**Calculated band gaps for crystals that contain indium**

We calculated the band gaps of 7 crystals that contain indium with SCAN, using VASP. The table shows the results. All structures used here had first been relaxed with PBE. The column for mean atomic mass follows from the formula of each crystal and does not depend on the calculations.

```
crystal           band gap (eV)  mean atomic mass (u)
Sc2InN3 (I4/mmm)            1.0                    41
ScInO3 (R3c)                3.2                    42
AlGa3In4N8 (P-4)            0.8                    50
GaInS3 (R3c)                0.5                    56
In3Ag5O4 (Cmmm)             0.0                    79
Al2InSb3 (P3m1)             0.6                    89
In3Sb2P (I4/mmm)            0.0                   103
```

Crystals with a larger band gap mostly have a lower mean atomic mass. ScInO3 goes against this tendency: its band gap is larger than that of Sc2InN3 (3.2 eV against 1.0 eV), yet its mean atomic mass is higher (42 u against 41 u).